For 8 selenium vacancies, the gap between filled and empty levels and defect formation energy were calculated with PBE+D3(BJ), using ABINIT 10.8.3, and are listed in the table.

```
crystal	crystal structure	defect	gap between filled and empty levels (eV)	defect formation energy (eV)
Sb2Te2Se	R-3m	Se vacancy, cell of 34 atoms	0.0	2.086
BiSb3Te3Se3	Cm	Se vacancy (next to 2 Bi and 4 Sb), cell of 29 atoms	0.2	2.026
Al4SeS3	P3m1	Se vacancy, cell of 31 atoms	0.9	2.904
Se5S	C2	Se vacancy (site 3 of 3), cell of 35 atoms	0.0	1.322
Al4Se3S	P3m1	Se vacancy (site 3 of 3), cell of 31 atoms	0.7	3.265
GeSn2Se6	C2/m	Se vacancy (next to 1 Ge and 2 Sn), cell of 26 atoms	0.0	0.987
BiSbTe2Se	Cm	Se vacancy (3-fold site), cell of 29 atoms	0.2	1.758
SnSeS	P6_3mc	Se vacancy, +1.6% biaxial strain in the (0001) plane, cell of 23 atoms	0.2	1.380
```

In most cases, a crystal whose gap between filled and empty levels is larger also has a higher defect formation energy. The trend does not hold for the Se vacancy in SnSeS and the Se vacancy in Sb2Te2Se. Although the Se vacancy in SnSeS has a larger gap between filled and empty levels (0.2 eV versus 0.0 eV), its defect formation energy is lower, at 1.380 eV compared with 2.086 eV. The energies refer to neutral defects, formed by exchanging atoms with the pure elements.